## Calculated effective hole mass, band gap and effective electron mass for a set of crystals that contain gallium

The table lists the effective hole mass, band gap and effective electron mass of 7 crystals that contain gallium, calculated at the revPBE+D3(BJ) level with VASP 6.6.1. Prior to these calculations, all structures had been relaxed using PBEsol. Values of the mean atomic mass follow from the formula of each crystal and are not calculation results.

```
crystal,hole mass (mₑ),band gap (eV),electron mass (mₑ),mean atomic mass (u)
AlGa4As5 (Imm2),0.113,0.76,0.05,68.0
Al2GaIn5P8 (Fmm2),0.226,1.42,0.13,59.1
GaP (R-3m),0.231,0.85,0.28,50.3
Al2Ga5InP8 (I-4),0.259,1.68,0.33,47.8
AlGa2InS6 (R3),0.640,1.13,0.12,47.4
AlGa2InO6 (R3),1.696,2.79,0.26,37.7
GaAlN2 (P3m1),0.687,2.78,0.25,31.2
```

The data indicate an inverse tendency: where the mean atomic mass is higher, the effective hole mass is mostly smaller. A counterexample is given by AlGa2InO6 and GaAlN2. With a mean atomic mass of 37.7 u, AlGa2InO6 exceeds GaAlN2 (31.2 u) in this respect, but its effective hole mass, 1.696 mₑ, is larger than the 0.687 mₑ found for GaAlN2. The mean effective hole mass is 0.239 mₑ for the 3 crystals that contain phosphorus and 0.784 mₑ for all others.

The present calculations do not address whether each of these crystals can be prepared, and certain of them are purely hypothetical.